Listed below are 10 crystals that contain indium with their band gaps. These are calculated values, obtained with MGGAC in VASP. All structures had first been relaxed with r2SCAN, and the calculations were made on those. The mean atomic mass follows from the formula alone and was not calculated.

| crystal | structure | band gap (eV) | mean atomic mass (u) |
|---|---|---|---|
| InBi | zinc blende | 0.000 | 161.90 |
| GaInAs2 | P3m1 | 0.945 | 83.60 |
| In3AsP2 | Imm2 | 1.471 | 80.22 |
| In2CdO4 | spinel | 1.862 | 58.01 |
| Al5InAs6 | P3m1 | 2.024 | 58.27 |
| Al2GaInP4 | Amm2 | 2.145 | 45.30 |
| Al2Ga2InP5 | Imm2 | 2.164 | 46.31 |
| Y2InCu3O6 | C2/m | 2.165 | 48.27 |
| AlIn3P4 | P-43m | 2.389 | 61.92 |
| KInP2S7 | C2 | 3.075 | 40.03 |

The largest band gap belongs to KInP2S7 (3.075 eV), and the smallest band gap to InBi (0.000 eV). Crystals with a larger band gap tend, on the whole, to have a lower mean atomic mass. For AlIn3P4 and Al2GaInP4 the tendency is reversed. The band gap is 2.389 eV for AlIn3P4 and 2.145 eV for Al2GaInP4, while the mean atomic mass is 61.92 u and 45.30 u, so that the mean atomic mass of AlIn3P4 is higher despite its larger band gap. Of the crystals in the table, 5 contain phosphorus. Their mean band gap is 2.249 eV, while that of the others is 1.399 eV.